Calculations with PBEsol in VASP gave the work function and mean nearest-neighbour distance of 8 sheets that contain platinum, which are collected in the table below.

```
crystal	work function (eV)	mean nearest-neighbour distance (Å)
Pt2WSe6	4.551	2.51
PtTe	4.625	2.59
PtSe	4.992	2.43
Pt2WS6	4.965	2.38
TiPt2TeSe4S	4.669	2.47
CoPtBr4	4.942	2.50
HfPt3Te4SeS3	4.562	2.50
PtS	5.319	2.30
```

No crystal in the table exceeded PtTe in mean nearest-neighbour distance (2.59 Å), and none fell below PtS (2.30 Å). A smaller mean nearest-neighbour distance was usually found in the crystals whose work function was larger. This tendency did not hold for PtTe and Pt2WSe6. Although PtTe had the larger work function (4.625 eV against 4.551 eV), its mean nearest-neighbour distance of 2.59 Å was larger than the 2.51 Å of Pt2WSe6.